Here are the calculated distance to the site's neighbours, change in volume per atom, substitution energy and maximum gap near the Fermi level of 8 point defects in crystals that contain hydrogen. Method: PBE, run in VASP.

| crystal | crystal structure | defect | mean distance to neighbours (Å) | change in volume (%) | substitution energy (eV) | max. gap near the Fermi level (eV) |
|---|---|---|---|---|---|---|
| CsAlH4 | Pnma | Co-doped, cell of 24 atoms | 1.5430 | -16.6 | 0.8 | 2.3 |
| K2PH4N | Pm | Ba-doped, cell of 32 atoms | 3.3429 | 0.3 | -0.2 | 1.9 |
| Ba2NaLiH6 | Fm-3m | Cd-doped, cell of 40 atoms | 2.0360 | 0.3 | 1.5 | 2.0 |
| BaNaPdH3 | P6_3/mmc | Ca-doped, cell of 36 atoms | 2.3552 | 0.7 | 0.0 | 1.2 |
| NaTeHO4 | P2_1/c | Hg-doped, cell of 28 atoms | 2.4631 | 0.9 | 3.6 | 1.5 |
| Ba3Na2SrLi2H12 | P-4m2 | Mg-doped, cell of 40 atoms | 1.9340 | 2.1 | 0.8 | 1.8 |
| LiH | rock salt | Ga-doped, cell of 54 atoms | 2.2403 | 4.6 | 3.2 | 1.5 |
| SrMg2FeH8 | P-3m1 | Bi-doped, cell of 36 atoms | 2.3826 | 5.0 | 3.8 | 0.9 |

The change in volume per atom is largest for Bi-doped SrMg2FeH8, with 5.0 %, and smallest for Co-doped CsAlH4, with -16.6 %. The maximum gap near the Fermi level and the change in volume per atom mostly run against each other: a larger maximum gap near the Fermi level usually means a smaller change in volume per atom. Not all crystals follow this. Mg-doped Ba3Na2SrLi2H12 has a larger maximum gap near the Fermi level than Ca-doped BaNaPdH3, 1.8 eV against 1.2 eV. Its change in volume per atom, 2.1 %, is still larger than the 0.7 % of Ca-doped BaNaPdH3.

Each defect is neutral. The energies assume atoms are exchanged with the pure elements.